# Band gap and electron affinity of films that contain oxygen

This file covers 18 films that contain oxygen. Their band gap and electron affinity are results of calculations with SCAN in VASP 6.6.1, not measured values. Before the present calculations, each structure was relaxed with PBEsol.

```
crystal           crystal structure                     film  band gap (eV)  electron affinity (eV)
Pt3S2O(101)                       –    9 Å, O at the surface            0.5                     4.9
Ga2CuAgO4(11-20)              P-6m2                    6.0 Å            0.7                     4.2
Mg4ZnO5(100)                   C2/m                    4.3 Å            0.8                     3.8
AlCoO3(10-11)                   R-3                    7.9 Å            0.9                     5.5
GeSnO4(100)                    Cmmm                   12.9 Å            1.1                     7.2
NbNO(100)                    I4_1md                    5.9 Å            1.6                     4.9
Bi2SO2(100)                  I4/mmm                    3.8 Å            1.8                     3.4
Ti3SeO5(001)                      –  14 Å, Se at the surface            1.9                     5.1
HfSiO4(010)                    Cmmm                   13.0 Å            2.0                     5.6
TiO2(010)                    P2_1/c                    7.3 Å            2.3                     3.7
HfO2(010)                    P2_1/c                    7.8 Å            2.3                     1.6
ZnBeO2(110)                   I-42d                    9.0 Å            3.2                     3.4
Zn2Te3O8(001)                  C2/c                    5.8 Å            3.7                     2.4
ZrO2(001)                  I4_1/amd                   10.7 Å            3.7                     2.5
KIO3(100)                    P2_1/m                    8.3 Å            3.8                     2.7
ZrHfO4(010)                      Pc                   10.1 Å            3.9                     3.5
MgO(001)                  rock salt                   10.5 Å            4.2                     1.3
MgWO4(110)                 I4_1/amd                    9.5 Å            4.3                     3.3
```

As a tendency, the electron affinity is smaller for crystals whose band gap is larger. One case that departs from this is HfSiO4(010), whose band gap of 2.0 eV exceeds the 0.8 eV of Mg4ZnO5(100), while its electron affinity of 5.6 eV is larger than the 3.8 eV of Mg4ZnO5(100).

ZrHfO4(010) and HfO2(010) also do not follow the tendency. The band gap of ZrHfO4(010) is 3.9 eV and that of HfO2(010) is 2.3 eV, so ZrHfO4(010) has the larger band gap. Its electron affinity, however, is 3.5 eV, which is larger than the 1.6 eV of HfO2(010). Values of the band gap lie between 0.5 eV, for Pt3S2O(101), and 4.3 eV, for MgWO4(110).